Minimum direct gaps of crystals that contain lithium

We ran HSE06@PBE calculations in GPAW on 8 crystals that contain lithium, and the table shows the resulting minimum direct gaps. The geometries were taken from an earlier relaxation with PBE. The mean atomic mass in the table was not calculated but simply worked out from each formula.

```json
[
  {"crystal": "KLiPdBr4", "structure": "Pmmm", "mean atomic mass (u)": 67, "minimum direct gap (eV)": 2.3},
  {"crystal": "LiHf2BiO6", "structure": "C2/m", "mean atomic mass (u)": 67, "minimum direct gap (eV)": 4.3},
  {"crystal": "LiTa2AgO6", "structure": "Cmmm", "mean atomic mass (u)": 57, "minimum direct gap (eV)": 3.5},
  {"crystal": "LiTa2AgO6", "structure": "R3", "mean atomic mass (u)": 57, "minimum direct gap (eV)": 4.3},
  {"crystal": "LiAlW2O8", "structure": "P2", "mean atomic mass (u)": 44, "minimum direct gap (eV)": 5.0},
  {"crystal": "KLiTaNbO6", "structure": "C2", "mean atomic mass (u)": 42, "minimum direct gap (eV)": 5.8},
  {"crystal": "LiYNCl", "structure": "R3m", "mean atomic mass (u)": 36, "minimum direct gap (eV)": 4.8},
  {"crystal": "Li4AsH", "structure": "I4_1/a", "mean atomic mass (u)": 17, "minimum direct gap (eV)": 2.0}
]
```

We could not find any clear connection between the minimum direct gap and the mean atomic mass in these crystals. The largest minimum direct gap in the table belongs to KLiTaNbO6 (5.8 eV), and the smallest to Li4AsH (2.0 eV). The 5 crystals that contain oxygen have a mean minimum direct gap of 4.6 eV, while the others average 3.0 eV.